The table below lists the band gap, refractive index at 193 nm and formation energy of 11 crystals that contain sulfur, all calculated with HSE06 in VASP 6.6.1.

| crystal | band gap (eV) | refractive index at 193 nm | formation energy (eV/atom) |
|---|---|---|---|
| CuBSeS (P-4) | 2.6 | 2.384 | -0.3393 |
| CuBSeS (I2_12_12_1) | 2.6 | 2.409 | -0.3417 |
| Ga2TeS2 (I4_1md) | 3.1 | 2.546 | -0.6759 |
| ScAg2BiS4 (P2/m) | 1.6 | 1.613 | -0.7975 |
| CaAg2S2 (P-3m1) | 1.9 | 2.505 | -0.9895 |
| Al2TeS2 (I4_1md) | 3.6 | 2.765 | -1.0013 |
| Mg2GaAgS4 (I-42m) | 3.3 | 2.652 | -1.0930 |
| BeS (P4_2/mnm) | 4.3 | 3.284 | -1.1214 |
| ScAgS2 (I-42d) | 2.9 | 1.739 | -1.2788 |
| Sc2CuAgS4 (P222_1) | 2.4 | 2.034 | -1.3031 |
| Mg3ZnS4 (P-43m) | 4.1 | 2.994 | -1.3870 |

As for the refractive index at 193 nm, the two ends of the range are marked by BeS with 3.284 and by ScAg2BiS4 with 1.613. There is a general tendency in the table for the refractive index at 193 nm to increase as the band gap increases. You can see an exception in ScAgS2 and CaAg2S2: ScAgS2 has the larger band gap of the two, 2.9 eV compared with 1.9 eV, and still its refractive index at 193 nm (1.739) is lower than that of CaAg2S2 (2.505). If we split the table into the 3 crystals that contain scandium and the remaining ones, the mean refractive index at 193 nm is 1.795 for the first group and 2.692 for the second. These results do not establish that every crystal listed can be made, and some of them exist only on paper.